Table of density, Young's modulus and volume per atom for crystals that contain silicon

For 10 crystals that contain silicon, we calculated the density, Young's modulus and volume per atom with revPBE, using SIESTA 5.4.2. The results are collected in the table below.

\begin{tabular}{lrrrr}
\hline
crystal & structure & density (g/cm³) & Young's modulus (GPa) & volume per atom (Å³) \\
\hline
SiC & P6\_3mc & 3.124 & 437 & 10.66 \\
SiC & wurtzite & 3.125 & 436 & 10.65 \\
SiC & zinc blende & 3.112 & 436 & 10.70 \\
CaSiO3 & cubic perovskite & 4.006 & 344 & 9.63 \\
SnSiO3 & cubic perovskite & 6.193 & 299 & 10.45 \\
ZnSiN2 & P3m1 & 4.598 & 215 & 10.97 \\
CoSi2 & fluorite & 4.882 & 170 & 13.05 \\
NiSi2 & fluorite & 4.646 & 131 & 13.68 \\
SiGe3 & P-4m2 & 4.257 & 121 & 23.99 \\
SnSiO4 & F-43m & 2.466 & 43 & 23.66 \\
\hline
\end{tabular}

In most cases, the crystal with the higher Young's modulus has the smaller volume per atom. Compare SiC (P6_3mc) and CaSiO3: SiC (P6_3mc) has a higher Young's modulus, 437 GPa against 344 GPa, and still its volume per atom of 10.66 Å³ is larger than the 9.63 Å³ of CaSiO3. Of all entries, SiC (P6_3mc) has the highest Young's modulus (437 GPa), while SnSiO4 has the lowest (43 GPa). The mean Young's modulus is 436 GPa among the 3 crystals that contain carbon and 189 GPa among all others.